**Table of ionisation energy and band gap for films that contain calcium**

For 10 films that contain calcium, the ionisation energy and band gap were calculated with PBEsol, using Quantum ESPRESSO, and are summarised in the table.

| crystal | crystal structure | film | ionisation energy (eV) | band gap (eV) |
|---|---|---|---|---|
| CaAlInO4(11-20) | R3m | 8.5 Å | 4.96 | 1.967 |
| CaLi2GeO4(100) | I-42m | 7.7 Å | 7.06 | 3.450 |
| BaCa2F6(10-10) | P-3m1 | 14.0 Å | 6.76 | 5.640 |
| CaMgO2(10-10) | R-3m | 3.7 Å | 4.38 | 2.478 |
| BaCaZr2O6(100) | Imm2 | 8.8 Å | 5.94 | 3.542 |
| CaTe(001) | rock salt | 9.4 Å | 4.65 | 1.625 |
| CaCuP(11-20) | P6_3/mmc | 8.0 Å | 3.68 | 0.764 |
| CaLiAlF6(11-20) | P312 | 5.0 Å | 8.37 | 6.264 |
| CaC2(010) | C2/c | 4.1 Å | 5.86 | 3.296 |
| Ca2BrN(11-20) | R-3m | 7.3 Å | 3.12 | 1.288 |

A higher ionisation energy mostly goes with a larger band gap. One departure from this is found for CaAlInO4(11-20) compared with CaMgO2(10-10). The ionisation energy is higher for CaAlInO4(11-20) (4.96 eV against 4.38 eV), but the band gap is smaller (1.967 eV against 2.478 eV).